### Outward shift of the neighbours, density of states near the Fermi level and defect formation energy in titanium vacancies

Here we collect the outward shift of the neighbours, density of states near the Fermi level and defect formation energy of 12 titanium vacancies. The values come from calculations with r2SCAN, run in the unnamed plane-wave code.

| crystal | crystal structure | defect | mean outward shift of neighbours (Å) | DOS within 0.4 eV of the Fermi level (states/eV per atom) | defect formation energy (eV) |
|---|---|---|---|---|---|
| Ti3TaSi4 | Pmmm | Ti vacancy (site 1 of 3), cell of 31 atoms | -0.09 | 0.535 | 2.02 |
| TiVGe4 | F222 | Ti vacancy, cell of 35 atoms | -0.07 | 0.427 | 2.64 |
| Ti4Si3Ge | P2/m | Ti vacancy (site 1 of 2), cell of 31 atoms | -0.07 | 0.570 | 1.76 |
| TiSi | Cmmm | Ti vacancy, cell of 31 atoms | -0.06 | 0.587 | 0.54 |
| Ti8Si7Ge | Pmmm | Ti vacancy (site 2 of 4), cell of 31 atoms | -0.05 | 0.576 | 1.57 |
| TiNbSi4 | F222 | Ti vacancy, cell of 35 atoms | -0.04 | 0.295 | 4.14 |
| Ti4Al5Ag | P4/mmm | Ti vacancy (site 2 of 2), cell of 39 atoms | -0.03 | 0.625 | 1.90 |
| Ti | P6/mmm | Ti vacancy (14-fold site), cell of 35 atoms | 0.01 | 1.101 | 3.65 |
| TiTaNb2C4 | P2/m | Ti vacancy, cell of 31 atoms | 0.07 | 0.270 | 5.74 |
| TiNbCN | C2/m | Ti vacancy, cell of 31 atoms | 0.08 | 0.298 | 4.32 |
| Ti3CN2 | P-3m1 | Ti vacancy (next to 6 N), cell of 23 atoms | 0.09 | 0.234 | 4.07 |
| TiNbC2 | P4/mmm | Ti vacancy, cell of 31 atoms | 0.09 | 0.251 | 6.61 |

The Ti vacancy in Ti has the highest density of states near the Fermi level in the table, 1.101 states/eV per atom. The Ti vacancy in Ti3CN2 has the lowest, 0.234 states/eV per atom. In most cases, a higher density of states near the Fermi level comes with a lower defect formation energy. The Ti vacancy in Ti and the Ti vacancy in Ti4Si3Ge break the pattern. The density of states near the Fermi level is 1.101 states/eV per atom for the Ti vacancy in Ti and 0.570 states/eV per atom for the Ti vacancy in Ti4Si3Ge. The defect formation energy is 3.65 eV for the Ti vacancy in Ti and 1.76 eV for the Ti vacancy in Ti4Si3Ge, so that of the Ti vacancy in Ti is higher. All defects are neutral, and their energies refer to exchange of atoms with the pure elements.